# Results for crystals of space group P3_221: elastic constant C11, volume per atom and Debye temperature

The following table covers 6 crystals of space group P3_221. It shows their calculated elastic constant C11, volume per atom and Debye temperature, obtained with PBE in the unnamed plane-wave code.

```
crystal  C11 (GPa)  volume per atom (Å³)  elastic Debye temperature (K)
CdTe            55                32.249                            165
SiO2            81                13.344                            558
SnO2            20                18.457                            154
TiO2            97                20.091                            322
GeO2            59                14.396                            343
HgTe            18                33.746                             98
```

The largest volume per atom in this set belongs to HgTe, and the smallest volume per atom belongs to SiO2. Their values are 33.746 Å³ and 13.344 Å³. Most crystals with a higher Debye temperature have a smaller volume per atom. This is a tendency, not a strict rule. Not every pair fits. Compare CdTe (Debye temperature 165 K, volume per atom 32.249 Å³) with SnO2 (Debye temperature 154 K, volume per atom 18.457 Å³). The Debye temperature is higher for CdTe, and yet the volume per atom is larger.